## Crystals of space group R-3m that contain oxygen: band gaps

For this part of the report, 7 crystals of space group R-3m that contain oxygen were calculated with r2SCAN+D4 in VASP, and their band gaps are given in the table. All crystals had first been relaxed with PBEsol, and these structures were then used for the calculations. The mean atomic mass followed from the formula and was therefore not one of the calculated results.

```
crystal  mean atomic mass (u)  band gap (eV)
Cu3AuO2                  69.9            0.6
Cu3AgO2                  55.1            0.9
NaCu3O2                  40.9            1.5
LiCu3O2                  38.3            1.5
MgZnO2                   30.4            3.3
LiGaO2                   27.2            4.8
LiAlO2                   16.5            7.4
```

The largest band gap in the table was found for LiAlO2, at 7.4 eV, while the smallest band gap was that of Cu3AuO2, at 0.6 eV. When the crystals were compared, those with a higher mean atomic mass mostly had a smaller band gap. The 4 crystals that contain copper had a mean band gap of 1.1 eV, while the mean for the remaining crystals was 5.2 eV.